# A comparison of basal-plane Drude plasma energy and c-axis phonon-limited resistivity at 300 K across crystals that contain titanium

For 10 crystals that contain titanium, we collect here the basal-plane Drude plasma energy and c-axis phonon-limited resistivity at 300 K as obtained from PBEsol calculations carried out in the unnamed code. Note that the mean atomic mass is determined by the composition, not by the calculations.

| crystal | structure | basal-plane Drude plasma energy (eV) | c-axis phonon-limited resistivity at 300 K (μΩ cm) | mean atomic mass (u) |
|---|---|---|---|---|
| Ti3CN2 | P-3m1 | 6.6 | 13.84 | 30.60 |
| TiVN | P4/nmm | 5.3 | 21.07 | 37.61 |
| TiN | P6_3/mmc | 5.3 | 11.45 | 30.94 |
| Sc2TiN3 | P-3m1 | 5.0 | 32.20 | 29.97 |
| TiN | NiAs type | 3.9 | 11.83 | 30.94 |
| Ti3Cu2Mo | P-3m1 | 3.8 | 41.10 | 61.11 |
| TiVAs | P4/nmm | 3.4 | 129.48 | 57.91 |
| Ti2N | rutile | 3.2 | 12.30 | 36.58 |
| Ti3MoSi2 | P-3m1 | 3.1 | 47.94 | 49.29 |
| Ti3MoGe2 | P-3m1 | 2.9 | 45.77 | 64.14 |

In most cases, a crystal with a higher mean atomic mass than another has a lower basal-plane Drude plasma energy. An example of an exception is provided by TiVN and TiN (NiAs type). The mean atomic mass is higher for TiVN (37.61 u) than for TiN (NiAs type) (30.94 u), but the basal-plane Drude plasma energy is higher for TiVN, at 5.3 eV against 3.9 eV.